# Computed density of states near the Fermi level and volume per atom of crystals of three elements

Below you will find density of states near the Fermi level and volume per atom of 10 crystals of three elements. The numbers come from PBE calculations run in VASP 6.6.1. The mean atomic mass column is worked out from the formula and is not an output of the calculations.

| crystal | DOS within 0.2 eV of the Fermi level (states/eV per atom) | mean atomic mass (u) | volume per atom (Å³) |
|---|---|---|---|
| Al5Cu4Au (C2/m) | 0.217 | 58.6 | 14.861 |
| Be4InAu3 (R3) | 0.233 | 92.7 | 13.786 |
| InAsN2 (P-4m2) | 0.244 | 54.4 | 15.145 |
| SrNbO3 (I4/mcm) | 0.256 | 45.7 | 13.348 |
| Nb3AlN4 (Pm-3m) | 0.537 | 45.2 | 10.499 |
| FeCoB2 (Pmc2_1) | 0.546 | 34.1 | 7.850 |
| TaNb2P3 (P-3m1) | 0.728 | 76.6 | 16.265 |
| TiMoC (R3m) | 0.738 | 51.9 | 12.803 |
| VRuSi (P-62m) | 1.102 | 60.0 | 13.669 |
| ZrNbAu2 (Amm2) | 1.127 | 144.5 | 18.787 |

For volume per atom, the range runs from 7.850 Å³ for FeCoB2 up to 18.787 Å³ for ZrNbAu2. Sorting by mean atomic mass mostly sorts by volume per atom as well: crystals with a higher mean atomic mass generally show a larger volume per atom. Compare Be4InAu3 with InAsN2: Be4InAu3 has the higher mean atomic mass, 92.7 u against 54.4 u, and still its volume per atom is smaller, 13.786 Å³ against 15.145 Å³.